Below are calculated values of the minimum direct gaps for 8 crystals that contain tin. The method is LDA, and the program is GPAW. The geometry of each crystal was relaxed beforehand, using rVV10. The mean atomic mass is not a result of the calculations. It follows from the formula.

| crystal | structure | mean atomic mass (u) | minimum direct gap (eV) |
|---|---|---|---|
| ZrSn3S8 | P-3m1 | 59 | 1.3 |
| SnS2 | CdI2 type | 61 | 1.1 |
| ZrSnSeS3 | P3m1 | 64 | 1.0 |
| Sn2SeS | Amm2 | 87 | 0.4 |
| GeSnSe2 | Pmc2_1 | 87 | 0.8 |
| ZrSn3Se8 | P-3m1 | 90 | 0.6 |
| Ge6Sn2Te3Se5 | Pm | 91 | 0.6 |
| GeSnBi4Se8 | C2/m | 119 | 0.2 |

Crystals with a larger minimum direct gap mostly have a lower mean atomic mass. There are exceptions. Compare ZrSn3Se8 with Sn2SeS. The minimum direct gap is larger for ZrSn3Se8 (0.6 eV) than for Sn2SeS (0.4 eV). Still, the mean atomic mass of ZrSn3Se8 is higher, at 90 u against 87 u. The minimum direct gap is largest for ZrSn3S8, with 1.3 eV. It is smallest for GeSnBi4Se8, with 0.2 eV.